Computed minimum direct gaps for a set of crystals of space group R3

Listed below are 14 crystals of space group R3 together with their minimum direct gaps, as calculated with LDA in CP2K. The crystal structures had been relaxed beforehand with r2SCAN. It should be kept in mind that the mean atomic mass follows from the formula alone and is not a computed result.

```
crystal,minimum direct gap (eV),mean atomic mass (u)
AlB5N6,5.596,14
Zr3Si3N8,2.337,34
NaTi2BiO6,2.655,42
AlGa5N6,2.242,38
CsCdAs3O6,2.561,51
MgZnSn2O6,1.734,42
TiCd2SnO6,2.205,49
ZnCdSn2O6,0.807,51
CsHgAs3O6,1.745,59
ScAl2GaO6,4.398,26
CsZnAs3O6,2.926,47
Sc2GaInO6,3.215,37
AlIn5N6,0.286,57
ZnSn2PbO6,1.639,61
```

Of the crystals in the table, AlB5N6 has the largest minimum direct gap, at 5.596 eV, and AlIn5N6 the smallest, at 0.286 eV. As a rule, crystals with a larger minimum direct gap tend to have a lower mean atomic mass, though the tendency is not strict. One exception is CsCdAs3O6: its minimum direct gap of 2.561 eV is larger than that of MgZnSn2O6 (1.734 eV), but its mean atomic mass, 51 u, is higher than the 42 u of MgZnSn2O6. For CsZnAs3O6 and Zr3Si3N8, the minimum direct gap values are 2.926 eV and 2.337 eV, respectively, so CsZnAs3O6 has the larger minimum direct gap. Its mean atomic mass of 47 u is nevertheless higher than the 34 u of Zr3Si3N8, which again goes against the tendency. Averaged over the 4 crystals that contain tin, the minimum direct gap is 1.596 eV, compared with 2.796 eV for the remaining ones. In the series CsZnAs3O6 2.926 eV, CsCdAs3O6 2.561 eV, CsHgAs3O6 1.745 eV, only one element changes, moving down a group of the periodic table, and the minimum direct gap falls at every step.